## Crystals that contain cadmium: band gap and bulk modulus

10 crystals that contain cadmium listed. Their band gap and bulk modulus were calculated with rev-vdW-DF2, run in CP2K 2026.2.

| crystal | structure | band gap (eV) | bulk modulus (GPa) |
|---|---|---|---|
| RbCdBr3 | cubic perovskite | 0.66 | 28 |
| Cd5Te4Se | I4/mmm | 0.00 | 51 |
| Cd2SeS | P-4m2 | 0.57 | 51 |
| ScCd | CsCl type | 0.00 | 71 |
| CdI2 | R-3m | 1.99 | 17 |
| YCd3 | Fm-3m | 0.00 | 60 |
| CsCdBr3 | cubic perovskite | 0.61 | 28 |
| CdBr2 | R-3m | 2.50 | 20 |
| CsRbCd2Br6 | Fm-3m | 0.63 | 28 |
| Cd2Bi2Se5 | P-3m1 | 0.24 | 43 |

Where the band gap is larger, the bulk modulus is mostly lower. Cd2SeS is an exception with respect to Cd2Bi2Se5. Its band gap is larger (0.57 eV against 0.24 eV), but its bulk modulus is higher (51 GPa against 43 GPa).